## Calculated density, formation energy and lattice parameter a, crystals of space group Aem2 that contain germanium

The table covers 10 crystals of space group Aem2 that contain germanium. Their density, formation energy and lattice parameter a were not measured but calculated, using r2SCAN as implemented in VASP 6.6.1. The mean atomic mass in the table was not a result of the calculations but followed from the formula.

<table>
<tr><th>crystal</th><th>mean atomic mass (u)</th><th>density (g/cm³)</th><th>formation energy (eV/atom)</th><th>a (Å)</th></tr>
<tr><td>ZnBeGeSnP4</td><td>48.70</td><td>4.04</td><td>-0.239</td><td>7.66</td></tr>
<tr><td>ZnCu2GeS4</td><td>49.17</td><td>4.40</td><td>-0.568</td><td>7.51</td></tr>
<tr><td>Ti2Si3Ge</td><td>42.10</td><td>4.79</td><td>-0.266</td><td>9.15</td></tr>
<tr><td>MgAg2GeSe4</td><td>78.57</td><td>4.99</td><td>-0.456</td><td>8.36</td></tr>
<tr><td>CdGeAs2</td><td>83.72</td><td>5.45</td><td>-0.118</td><td>8.43</td></tr>
<tr><td>ZnCu2GeSe4</td><td>72.62</td><td>5.53</td><td>-0.436</td><td>7.92</td></tr>
<tr><td>Ag2HgGeTe3Se</td><td>118.84</td><td>6.41</td><td>-0.151</td><td>8.84</td></tr>
<tr><td>Cu2HgGeTe4</td><td>113.84</td><td>6.53</td><td>-0.096</td><td>8.66</td></tr>
<tr><td>Mo2Si3Ge</td><td>58.13</td><td>7.00</td><td>-0.353</td><td>9.15</td></tr>
<tr><td>W2Si3Ge</td><td>87.43</td><td>10.49</td><td>-0.177</td><td>9.17</td></tr>
</table>

At the two ends of the range of lattice parameter a stood W2Si3Ge with 9.17 Å and ZnCu2GeS4 with 7.51 Å. Where the lattice parameter a was larger, the density was mostly higher too. Ti2Si3Ge and ZnCu2GeSe4 did not fit this. The lattice parameter a of Ti2Si3Ge was larger (9.15 Å against 7.92 Å), but its density, 4.79 g/cm³, was lower than the 5.53 g/cm³ of ZnCu2GeSe4. Mo2Si3Ge and W2Si3Ge showed that a similar lattice parameter a (9.15 Å against 9.17 Å) need not mean a similar density: they had 7.00 g/cm³ and 10.49 g/cm³.